This file holds minimum direct gaps for 6 crystals of three elements. The values come from r2SCAN+D4 calculations run in VASP 6.6.1. The structures used here come from an earlier relaxation with HSE06+D3. The column for mean atomic mass is taken from the formula. No calculation was needed for it.

```
crystal    structure  mean atomic mass (u)  minimum direct gap (eV)
Bi2Te2Se        R-3m                   150                      0.5
InSiTe3        P-31m                   105                      1.0
H2C7S6           P-1                    19                      1.4
H4C8N            P-1                     9                      1.7
CaCl2O4         Ccce                    25                      3.3
Bi4As2Se3      P-3m1                   136                      0.6
```

Sorting by minimum direct gap roughly reverses the order by mean atomic mass. Crystals with a larger minimum direct gap mostly have a lower mean atomic mass. One exception is CaCl2O4. It has a larger minimum direct gap than H2C7S6 (3.3 eV against 1.4 eV), but its mean atomic mass is higher (25 u against 19 u). CaCl2O4 has the largest minimum direct gap in the table, 3.3 eV. Bi2Te2Se has the smallest minimum direct gap, 0.5 eV.